# Minimum direct gap, ionisation energy and surface energy across films with (010) faces that contain arsenic, computed values

The values in the table are computed ones: the minimum direct gap, ionisation energy and surface energy of 18 films with (010) faces that contain arsenic, from PBE runs in VASP.

```
crystal           crystal structure    film  minimum direct gap (eV)  ionisation energy (eV)  surface energy (J/m²)
Al2AsP(010)                      Cm   4.0 Å                     2.21                   5.815                    0.6
Al2GaAsP2(010)                 Imm2   7.9 Å                     1.70                   5.400                    0.8
Ga5SbAs4(010)                    Cm   4.1 Å                     1.59                   5.128                    0.4
Al3As2P(010)                   Imm2  18.0 Å                     1.52                   5.409                    0.7
Ga5Sb2As3(010)                   Cm   4.2 Å                     1.49                   5.034                    0.4
ZnAs(010)                      Pbca   3.7 Å                     1.35                   4.730                    0.4
Al2Ga2AsN3(010)                  Cm   6.8 Å                     1.33                   5.154                    0.5
Al2Ga2InAs5(010)                 Cm   8.2 Å                     1.30                   5.117                    0.6
Al2GaSbAs2(010)                  Cm   8.4 Å                     1.23                   5.071                    0.6
AlGa2Sb2As(010)                Imm2   4.3 Å                     1.06                   4.910                    0.4
K2NaAlAs2(010)                 Ibam  15.1 Å                     0.98                   2.027                    0.2
AlIn4As5(010)                    Cm   8.6 Å                     0.96                   4.998                    0.5
AlGa2As2N(010)                 Imm2   3.8 Å                     0.73                   4.497                    0.4
In3AsP2(010)                   Imm2  12.8 Å                     0.73                   5.035                    0.6
Ga3SbAs2(010)                  Imm2  18.8 Å                     0.34                   4.565                    0.6
Al4SbAs3(010)                    Cm   6.2 Å                     0.25                   5.213                    0.7
Cs6InAs3(010)                P2_1/m  12.9 Å                     0.24                   1.861                    0.1
Ga2SbAs(010)                 Pmc2_1  14.6 Å                     0.18                   4.446                    0.4
```

There is a tendency in the table: a higher ionisation energy mostly comes with a higher surface energy. The tendency does not hold for Ga5SbAs4(010) and Ga3SbAs2(010). The ionisation energy of Ga5SbAs4(010) is higher, 5.128 eV compared with 4.565 eV, but its surface energy, 0.4 J/m², is lower than that of Ga3SbAs2(010), 0.6 J/m². The ionisation energy spans the range from 1.861 eV for Cs6InAs3(010) to 5.815 eV for Al2AsP(010).